This table gives calculated effective hole mass and band gap of 6 single layers. The calculations were done with PBEsol in FLEUR. All structures were taken from an earlier relaxation with PBE.

\begin{tabular}{lrr}
\hline
crystal & hole mass (mₑ) & band gap (eV) \\
\hline
MgCl2 & 0.99 & 5.91 \\
ZrTiPt2S8 & 0.61 & 0.59 \\
PtTe2 & 0.49 & 0.74 \\
BiSbTe3 & 0.48 & 0.68 \\
HfSe2 & 0.17 & 0.56 \\
ZrSe2 & 0.17 & 0.44 \\
\hline
\end{tabular}

In general, the effective hole mass increases with the band gap, though not in every case. The trend does not always hold. PtTe2 has a larger band gap than ZrTiPt2S8 (0.74 eV against 0.59 eV), yet its effective hole mass is smaller: 0.49 mₑ compared with 0.61 mₑ. At 5.91 eV, the band gap of MgCl2 is the largest in the table. At 0.44 eV, that of ZrSe2 is the smallest.